### Crystals of space group R3m with their computed minimum optical phonon frequency, maximum zone-centre phonon frequency without LO shift and volume per atom

Here you will find 15 crystals of space group R3m with their minimum optical phonon frequency, maximum zone-centre phonon frequency without LO shift and volume per atom, each value calculated using SevenNet-l3i5 as implemented in SevenNet 0.13.0.

```
crystal      min. optical phonon at Γ (cm⁻¹)  max. phonon at Γ, no LO shift (cm⁻¹)  volume per atom (Å³)
GaPd5Pb                                 46.9                                 197.3                 16.57
Ga2In2SbAs3                             29.9                                 221.8                 28.33
MgZnTe2                                 39.3                                 242.2                 32.06
AlInAs2                                 60.3                                 319.2                 26.57
Pt4Si3Ge                               -51.1                                 328.6                 15.37
CoNiPt2Si8                              30.2                                 410.4                 14.47
InCuO2                                  49.7                                 421.8                 14.27
Al2Cu2Pt                                74.5                                 422.7                 14.08
Zr2HfCrN4                               82.4                                 489.5                 11.29
GaCuO2                                  66.0                                 564.4                 12.39
Zn2Ge2C3                                65.9                                 614.8                 12.51
Ga3In2N5                                60.1                                 649.4                 13.46
MgScGa3CdO8                            111.4                                 671.5                 11.77
Zn3Al2O6                                61.8                                 681.4                 10.90
AlCuO2                                  97.0                                 718.8                 11.67
```

The highest minimum optical phonon frequency in the table belongs to MgScGa3CdO8, at 111.4 cm⁻¹. At the other end, Pt4Si3Ge has the lowest minimum optical phonon frequency, at -51.1 cm⁻¹. Crystals with a higher minimum optical phonon frequency tend to have a smaller volume per atom, though the trend has exceptions. MgZnTe2 runs against this trend. Its minimum optical phonon frequency is higher than that of Pt4Si3Ge (39.3 cm⁻¹ against -51.1 cm⁻¹), yet its volume per atom is larger (32.06 Å³ against 15.37 Å³). A further case is AlInAs2 compared with CoNiPt2Si8: AlInAs2 has a higher minimum optical phonon frequency, 60.3 cm⁻¹ against 30.2 cm⁻¹, but a volume per atom that is larger, 26.57 Å³ against 14.47 Å³. A mean minimum optical phonon frequency of 17.9 cm⁻¹ is found for the 3 crystals that contain platinum, against 64.2 cm⁻¹ for the remaining ones. The minimum optical phonon frequency barely separates Ga2In2SbAs3 from CoNiPt2Si8, 29.9 cm⁻¹ against 30.2 cm⁻¹, while the volume per atom does: 28.33 Å³ for Ga2In2SbAs3 and 14.47 Å³ for CoNiPt2Si8. Negative values in this phonon table are how imaginary frequencies are listed. If one appears, the crystal is not stable in the structure given here.